# Density of states near the Fermi level and lattice parameter a of crystals of space group Fm-3m that contain copper

For 8 crystals of space group Fm-3m that contain copper, the density of states near the Fermi level and lattice parameter a were calculated with HSE06 in the unnamed plane-wave code, and the results are collected below. The mean atomic mass needs no calculation of the crystal, since it follows from the formula alone.

```json
[
  {"crystal": "Cu7Au", "mean atomic mass (u)": 80, "DOS within 0.2 eV of the Fermi level (states/eV per atom)": 0.25, "a (Å)": 7.424},
  {"crystal": "InCu7", "mean atomic mass (u)": 70, "DOS within 0.2 eV of the Fermi level (states/eV per atom)": 0.16, "a (Å)": 7.506},
  {"crystal": "Cu7Pd", "mean atomic mass (u)": 69, "DOS within 0.2 eV of the Fermi level (states/eV per atom)": 0.18, "a (Å)": 7.353},
  {"crystal": "Cu7Rh", "mean atomic mass (u)": 68, "DOS within 0.2 eV of the Fermi level (states/eV per atom)": 0.31, "a (Å)": 7.315},
  {"crystal": "NiCu7", "mean atomic mass (u)": 63, "DOS within 0.2 eV of the Fermi level (states/eV per atom)": 0.21, "a (Å)": 7.212},
  {"crystal": "TiCu3", "mean atomic mass (u)": 60, "DOS within 0.2 eV of the Fermi level (states/eV per atom)": 0.65, "a (Å)": 5.911},
  {"crystal": "Fe7Cu", "mean atomic mass (u)": 57, "DOS within 0.2 eV of the Fermi level (states/eV per atom)": 0.54, "a (Å)": 7.415},
  {"crystal": "Ni6Cu2C", "mean atomic mass (u)": 55, "DOS within 0.2 eV of the Fermi level (states/eV per atom)": 0.32, "a (Å)": 7.189}
]
```

The mean atomic mass and the density of states near the Fermi level largely run against each other: a higher mean atomic mass usually comes with a lower density of states near the Fermi level. One exception is Cu7Au, which has a higher mean atomic mass than Cu7Pd (80 u against 69 u) but a higher density of states near the Fermi level (0.25 states/eV per atom against 0.18 states/eV per atom). The comparison of TiCu3 and Ni6Cu2C gives one more exception, because TiCu3 has the higher mean atomic mass (60 u against 55 u) and still a density of states near the Fermi level that is higher, namely 0.65 states/eV per atom for TiCu3 compared with 0.32 states/eV per atom for Ni6Cu2C. Of the crystals in the table, TiCu3 has the highest density of states near the Fermi level, at 0.65 states/eV per atom, while InCu7 has the lowest, at 0.16 states/eV per atom.